# Crystals that contain tellurium: volume per atom and formation energy

For 15 crystals that contain tellurium, the volume per atom and formation energy were calculated with PBE+U using VASP 6.6.1, and the results are given below. No calculation is required for the mean atomic mass, which is fixed by the formula.

| crystal | structure | mean atomic mass (u) | volume per atom (Å³) | formation energy (eV/atom) |
|---|---|---|---|---|
| TmCrTeO6 | P-31c | 49 | 12.4 | -2.55 |
| Li4NiTeO6 | C2 | 26 | 9.4 | -2.01 |
| VTeO4 | P2_1/c | 40 | 13.3 | -2.00 |
| Na4VTeO6 | P-1 | 31 | 12.3 | -1.97 |
| Li2Cr2TeO6 | C2/m | 31 | 11.7 | -1.93 |
| Mn3TeO6 | R-3 | 39 | 12.6 | -1.92 |
| Mn2TeSe2O8 | C2/c | 40 | 16.9 | -1.61 |
| Mn2Te3O9 | P6_3/m | 45 | 17.0 | -1.60 |
| Li2Ni3TeO8 | R-3m | 32 | 10.7 | -1.55 |
| Na2Mn3Te3O16 | C2 | 35 | 11.8 | -1.51 |
| Co2TeS2O8 | C2/c | 34 | 15.4 | -1.49 |
| Ni3TeO6 | R3 | 40 | 10.7 | -1.40 |
| MnHg2TeO6 | P-1 | 68 | 16.5 | -1.22 |
| Cr2CoTeO6 | Immm | 39 | 12.0 | -1.16 |
| EuAl2Te4 | P4/nbm | 102 | 33.6 | -1.08 |

Of all entries, EuAl2Te4 has the largest volume per atom, at 33.6 Å³, and Li4NiTeO6 the smallest, at 9.4 Å³. A tendency is seen for the volume per atom to be larger where the mean atomic mass is higher.

One deviation is found for Ni3TeO6 and Co2TeS2O8. The mean atomic mass is 40 u for Ni3TeO6 and 34 u for Co2TeS2O8, while the volume per atom is 10.7 Å³ and 15.4 Å³, so the volume per atom of Ni3TeO6 is smaller despite its higher mean atomic mass. Of the crystals listed, 3 contain nickel. Their mean volume per atom is 10.3 Å³, against 15.5 Å³ for the remaining entries.